For 8 crystals of space group P3m1 that contain arsenic, we calculate the estimated Vickers hardness, elastic constant C13 and lattice parameter a with PBEsol, running the calculations in the unnamed code, and collect the results in the table below.

| crystal | estimated Vickers hardness (GPa) | C13 (GPa) | a (Å) |
|---|---|---|---|
| AlGa2In3As6 | 5 | 32 | 4.15 |
| GaAl3As4 | 6 | 35 | 4.00 |
| Al2Ga4As3P3 | 7 | 35 | 3.91 |
| AlGa2As2P | 7 | 37 | 3.95 |
| Al2InAs2P | 6 | 38 | 4.06 |
| Al2GaB3As6 | 9 | 40 | 3.65 |
| Al3As2P | 6 | 41 | 3.96 |
| Al3AsPN | 6 | 57 | 3.65 |

The table shows an opposing tendency: a higher estimated Vickers hardness usually goes with a smaller lattice parameter a. Compare AlGa2As2P with Al3AsPN. The estimated Vickers hardness is higher for AlGa2As2P, 7 GPa against 6 GPa, and still the lattice parameter a of AlGa2As2P is larger: 3.95 Å against 3.65 Å.